The table lists the mean nearest-neighbour distance, work function and density of states near the Fermi level of 12 sheets that contain oxygen. All values were calculated with PBEsol in VASP.

| crystal | mean nearest-neighbour distance (Å) | work function (eV) | DOS within 0.2 eV of the Fermi level (states/eV per atom) |
|---|---|---|---|
| Mn2FeO6 | 1.8855 | 7.205 | 0.61 |
| V2FeO6 | 1.9066 | 6.576 | 0.67 |
| Mn2GeO2 | 1.8857 | 4.685 | 0.49 |
| TiClO | 2.1254 | 5.156 | 0.48 |
| Ta2GeO2 | 2.0641 | 5.173 | 0.58 |
| NbO2 | 2.0644 | 7.107 | 0.75 |
| V2CO2 | 1.8072 | 5.323 | 0.77 |
| Nb2GeO2 | 2.0577 | 5.264 | 0.73 |
| NbWO4 | 2.0284 | 7.242 | 0.33 |
| CrCuO4 | 1.8204 | 6.983 | 0.44 |
| FeClO | 2.0366 | 6.314 | 1.00 |
| MnBrO | 2.1321 | 5.557 | 0.36 |

Here the mean nearest-neighbour distance does not follow the density of states near the Fermi level in any clear pattern. Split the table in two. The 3 crystals that contain iron average 0.76 states/eV per atom in density of states near the Fermi level. The others average 0.55 states/eV per atom. FeClO has the highest density of states near the Fermi level in the table, at 1.00 states/eV per atom. NbWO4 has the lowest, at 0.33 states/eV per atom.